Listed here are 14 crystals that contain germanium with their density and mean nearest-neighbour distance. These are calculated values, obtained with PET-OMAD-S in UPET 0.3.1, not measurements. The mean atomic mass needs no calculation of this kind, since it is fixed by the formula of each crystal.

```
crystal,structure,density (g/cm³),mean atomic mass (u),mean nearest-neighbour distance (Å)
Mg4SiGe,P4/mmm,2.579,32.99,2.7423
GeS2,I-42d,3.229,45.58,2.2316
SiGe,P6_3/mmc,3.941,50.36,2.3706
Ca3LaGe8,P-4m2,5.060,70.02,2.6708
Si2Ge3Sn2C,R3m,5.091,65.44,2.2745
Zn4Si3GeN8,P-4,5.245,33.15,1.8300
Ge5SnN8,Pm,5.424,42.42,1.8505
AlAgGe,half-Heusler,6.041,69.16,2.6458
RuGeO4,Cmmm,6.567,39.62,1.9176
Zr2SiGe,P2_1/m,6.606,70.79,2.6290
WGeO4,Pnna,6.808,53.41,1.8714
Ge2Bi2Te5,Cm,7.092,133.47,2.8703
WMoSi2Ge2,P4mm,9.457,80.20,2.6207
Au2Ge,P6_3/mmc,14.724,155.52,2.7258
```

Broadly, the density follows the mean atomic mass: a higher mean atomic mass mostly goes with a higher density. One exception is Ca3LaGe8. Its mean atomic mass is higher than that of RuGeO4 (70.02 u against 39.62 u), yet its density is lower (5.060 g/cm³ against 6.567 g/cm³). Ca3LaGe8 has heavier atoms than RuGeO4 and is still less dense. The larger volume per atom of Ca3LaGe8, 22.98 Å³ compared with 10.02 Å³, accounts for this, since density is mean atomic mass divided by volume per atom. The density ranges from 2.579 g/cm³ for Mg4SiGe to 14.724 g/cm³ for Au2Ge. The calculations say nothing about whether each of these crystals can actually be made, and some of them exist only on paper.